# A table of shear modulus and maximum zone-centre phonon frequency without LO shift for crystals of space group R3

I ran LDA calculations in the unnamed plane-wave code for 9 crystals of space group R3, and the table below gives the shear modulus and maximum zone-centre phonon frequency without LO shift that came out of them.

| crystal | shear modulus (GPa) | max. phonon at Γ, no LO shift (cm⁻¹) |
|---|---|---|
| ScAlGa2Se6 | 26.84 | 295 |
| ScAlGa2S6 | 35.69 | 380 |
| Si11Sn | 57.36 | 505 |
| NaTaNbCuO6 | 59.86 | 889 |
| Si11Ge | 61.72 | 504 |
| KNaTaNbO6 | 71.99 | 943 |
| NaLiTaNbO6 | 75.76 | 924 |
| ScAlGa2O6 | 101.99 | 695 |
| YAl3O6 | 112.96 | 764 |

The maximum zone-centre phonon frequency without LO shift follows the shear modulus fairly well, in the sense that crystals whose shear modulus is higher mostly have a higher maximum zone-centre phonon frequency without LO shift too. An example that does not follow the pattern is YAl3O6, whose shear modulus of 112.96 GPa exceeds the 71.99 GPa of KNaTaNbO6, while the maximum zone-centre phonon frequency without LO shift of YAl3O6 (764 cm⁻¹) is lower than that of KNaTaNbO6 (943 cm⁻¹). A further case is ScAlGa2O6 set against NaTaNbCuO6. Even though the shear modulus of ScAlGa2O6 (101.99 GPa) is higher than that of NaTaNbCuO6 (59.86 GPa), its maximum zone-centre phonon frequency without LO shift is lower, at 695 cm⁻¹ compared with 889 cm⁻¹ for NaTaNbCuO6. Of all the crystals in the table, KNaTaNbO6 has the highest maximum zone-centre phonon frequency without LO shift, at 943 cm⁻¹, while ScAlGa2Se6 has the lowest, at 295 cm⁻¹. Among the crystals that contain oxygen, of which there are 5, the mean maximum zone-centre phonon frequency without LO shift comes to 843 cm⁻¹. The other crystals have a mean of 421 cm⁻¹.